# Crystals of space group P-3m1: formation energy and maximum atomic spin moment

We calculated the formation energy and maximum atomic spin moment of 8 crystals of space group P-3m1. The method was PBEsol, and the program was GPAW 26.7.0. Unlike the other columns, the mean atomic mass is not computed. It is fixed by the composition.

```json
[
  {"crystal": "Mn3Ga2Co6Sn", "mean atomic mass (u)": 64.7, "formation energy (eV/atom)": -0.1777, "max. spin moment of an atom (μB)": 2.75},
  {"crystal": "K2RhF6", "mean atomic mass (u)": 32.8, "formation energy (eV/atom)": -2.1818, "max. spin moment of an atom (μB)": 0.67},
  {"crystal": "Fe8Ni3Cu", "mean atomic mass (u)": 57.2, "formation energy (eV/atom)": 0.0857, "max. spin moment of an atom (μB)": 2.48},
  {"crystal": "ZrCrN2", "mean atomic mass (u)": 42.8, "formation energy (eV/atom)": -0.9756, "max. spin moment of an atom (μB)": 2.12},
  {"crystal": "Mn3Ga2Co6Si", "mean atomic mass (u)": 57.2, "formation energy (eV/atom)": -0.3127, "max. spin moment of an atom (μB)": 2.64},
  {"crystal": "Mn3Ga2Co6Ge", "mean atomic mass (u)": 60.9, "formation energy (eV/atom)": -0.2448, "max. spin moment of an atom (μB)": 2.66},
  {"crystal": "Mn2Fe3Co", "mean atomic mass (u)": 56.1, "formation energy (eV/atom)": 0.0994, "max. spin moment of an atom (μB)": 2.10},
  {"crystal": "YTi2Si2", "mean atomic mass (u)": 48.2, "formation energy (eV/atom)": -0.4315, "max. spin moment of an atom (μB)": 0.51}
]
```

The maximum atomic spin moment of Mn3Ga2Co6Sn is the largest in this set, at 2.75 μB. At the other end, YTi2Si2 has a maximum atomic spin moment of 0.51 μB. Sorting by mean atomic mass roughly sorts the crystals by maximum atomic spin moment as well. Where the mean atomic mass is higher, the maximum atomic spin moment is usually larger.

Compare Mn2Fe3Co with ZrCrN2. The mean atomic mass is 56.1 u for Mn2Fe3Co and 42.8 u for ZrCrN2. The maximum atomic spin moment, however, is 2.10 μB for Mn2Fe3Co and 2.12 μB for ZrCrN2, so that of Mn2Fe3Co is smaller. 3 crystals in the table contain gallium. Their mean maximum atomic spin moment is 2.68 μB. The remaining crystals average 1.58 μB.